# Table: surface energy, work function and density of states near the Fermi level for films that contain indium

This table lists the surface energy, work function and density of states near the Fermi level of 8 films that contain indium. All values were calculated with LDA in Quantum ESPRESSO.

| crystal | crystal structure | film | surface energy (J/m²) | work function (eV) | DOS within 0.2 eV of the Fermi level (states/eV per atom) |
|---|---|---|---|---|---|
| InNi4Sb(11-20) | P-6m2 | 6.3 Å | 1.42 | 4.89 | 0.84 |
| InPd3(111) | Cu3Au type | 9.1 Å | 1.51 | 5.12 | 0.79 |
| InNiCu(11-20) | P3m1 | 4.2 Å | 1.36 | 4.74 | 0.69 |
| InPt2As(100) | Pmn2_1 | 5.5 Å | 1.38 | 4.99 | 0.50 |
| InPd2As(100) | Pmn2_1 | 7.1 Å | 1.29 | 4.85 | 0.44 |
| LiInO(110) | P4/mmm | 4.1 Å | 0.68 | 4.06 | 0.19 |
| AlInSbN(11-20) | R3m | 5.8 Å | 0.59 | 4.86 | 0.16 |
| GaInSb2(11-20) | R3m | 6.6 Å | 0.57 | 4.81 | 0.09 |

A rough rule holds in this set. A higher surface energy tends to come with a larger work function. Treat it as a tendency only. Here is a case that breaks the rule. InNiCu(11-20) has a surface energy of 1.36 J/m², AlInSbN(11-20) one of 0.59 J/m². So the surface energy is higher for InNiCu(11-20). Its work function is 4.74 eV, though, and that is smaller than 4.86 eV for AlInSbN(11-20).